### Calculated density of states near the Fermi level and surface energy of films that contain titanium

Using ABINIT, the density of states near the Fermi level and surface energy of 10 films that contain titanium were calculated with PBEsol. The results are tabulated below.

```json
[
  {"crystal": "Ti2C(11-20)", "crystal structure": "R-3m", "film": "6.1 Å", "DOS within 0.2 eV of the Fermi level (states/eV per atom)": 1.22, "surface energy (J/m²)": 3.19},
  {"crystal": "TiSi(001)", "crystal structure": "Pnma", "film": "7.4 Å", "DOS within 0.2 eV of the Fermi level (states/eV per atom)": 1.04, "surface energy (J/m²)": 2.69},
  {"crystal": "TiRu2(001)", "crystal structure": "I4_1/amd", "film": "5.9 Å", "DOS within 0.2 eV of the Fermi level (states/eV per atom)": 1.38, "surface energy (J/m²)": 2.61},
  {"crystal": "TiAlRu2(110)", "crystal structure": "Heusler", "film": "8.5 Å", "DOS within 0.2 eV of the Fermi level (states/eV per atom)": 0.69, "surface energy (J/m²)": 2.57},
  {"crystal": "Ti2SiC(100)", "crystal structure": "Imm2", "film": "4.4 Å", "DOS within 0.2 eV of the Fermi level (states/eV per atom)": 0.91, "surface energy (J/m²)": 2.33},
  {"crystal": "ZrTiSi2(100)", "crystal structure": "Pmn2_1", "film": "3.7 Å", "DOS within 0.2 eV of the Fermi level (states/eV per atom)": 0.73, "surface energy (J/m²)": 2.13},
  {"crystal": "TiC(001)", "crystal structure": "rock salt", "film": "17.2 Å", "DOS within 0.2 eV of the Fermi level (states/eV per atom)": 0.13, "surface energy (J/m²)": 1.88},
  {"crystal": "TiAg(110)", "crystal structure": "P4/nmm", "film": "8.1 Å", "DOS within 0.2 eV of the Fermi level (states/eV per atom)": 1.15, "surface energy (J/m²)": 1.83},
  {"crystal": "ZrTiC2(010)", "crystal structure": "Pmmn", "film": "6.8 Å", "DOS within 0.2 eV of the Fermi level (states/eV per atom)": 0.19, "surface energy (J/m²)": 1.76},
  {"crystal": "TiAl2(001)", "crystal structure": "I4_1/amd", "film": "6.0 Å", "DOS within 0.2 eV of the Fermi level (states/eV per atom)": 0.43, "surface energy (J/m²)": 1.75}
]
```

Where the surface energy is higher, the density of states near the Fermi level is usually higher too. One exception is given by TiAlRu2(110) and TiAg(110), with values of surface energy of 2.57 J/m² and 1.83 J/m² and values of density of states near the Fermi level of 0.69 states/eV per atom and 1.15 states/eV per atom. Here the crystal with the higher surface energy, TiAlRu2(110), has the lower density of states near the Fermi level. A further exception is given by TiC(001) and TiAl2(001): the surface energy of TiC(001) is higher (1.88 J/m² against 1.75 J/m²), yet its density of states near the Fermi level is lower (0.13 states/eV per atom against 0.43 states/eV per atom). For TiRu2(001) and TiAlRu2(110), the values of surface energy lie close together (2.61 J/m², 2.57 J/m²), whereas those of density of states near the Fermi level do not (1.38 states/eV per atom, 0.69 states/eV per atom).